Table of band gap, elastic constant C44 and shear modulus for crystals that contain oxygen

This page collects 6 crystals that contain oxygen together with their band gap, elastic constant C44 and shear modulus, which we calculated with LDA using VASP 6.6.1.

| crystal | structure | band gap (eV) | C44 (GPa) | shear modulus (GPa) |
|---|---|---|---|---|
| NbO2 | rutile | 0.000 | 92.82 | 96.30 |
| CdO | zinc blende | 0.000 | 27.56 | 15.30 |
| IrO2 | Pa-3 | 0.000 | 180.32 | 158.05 |
| MgSnO3 | cubic perovskite | 0.981 | 54.00 | 75.07 |
| NaRhO2 | R-3m | 1.216 | 64.54 | 76.19 |
| Ba2ZrSnO6 | Fm-3m | 4.286 | 94.17 | 101.46 |

In this table the band gap and the shear modulus show no clear relation to each other. It is worth remembering that LDA usually gives band gaps smaller than those found in measurements.